# Values of surface energy, density of states near the Fermi level and mean nearest-neighbour distance in films that contain aluminium

All values in the table were calculated with LDA using GPAW 26.7.0. They cover the surface energy, density of states near the Fermi level and mean nearest-neighbour distance of 9 films that contain aluminium.

| crystal | crystal structure | film | surface energy (J/m²) | DOS within 0.2 eV of the Fermi level (states/eV per atom) | mean nearest-neighbour distance (Å) |
|---|---|---|---|---|---|
| AlAu2(110) | I4/mmm | 7.0 Å | 1.00 | 0.32 | 2.7094 |
| Al2CuAg(110) | P4mm | 8.0 Å | 1.26 | 0.37 | 2.5882 |
| Al2Au(111) | antifluorite | 3.5 Å | 1.06 | 0.40 | 2.5002 |
| Al2Ru(110) | antifluorite | 4.1 Å | 1.69 | 0.44 | 2.3720 |
| Al3Co(111) | Cu3Au type | 8.6 Å | 1.01 | 0.54 | 2.5305 |
| Al5Co2(110) | C2/m | 10.4 Å | 2.00 | 0.62 | 2.3826 |
| MnAl2Ni(110) | P4/mmm | 5.9 Å | 2.17 | 0.72 | 2.4224 |
| Al2CoCu(110) | P4/mmm | 4.0 Å | 1.96 | 0.85 | 2.4473 |
| AlRu(110) | CsCl type | 4.2 Å | 2.74 | 1.54 | 2.5483 |

- Where the density of states near the Fermi level is higher, the surface energy is usually higher too.
- Al3Co(111) has a higher density of states near the Fermi level than Al2CuAg(110), 0.54 states/eV per atom against 0.37 states/eV per atom, but a lower surface energy, 1.01 J/m² against 1.26 J/m². This runs against the trend.
- AlRu(110) has the highest density of states near the Fermi level in the table (1.54 states/eV per atom), and AlAu2(110) has the lowest density of states near the Fermi level (0.32 states/eV per atom).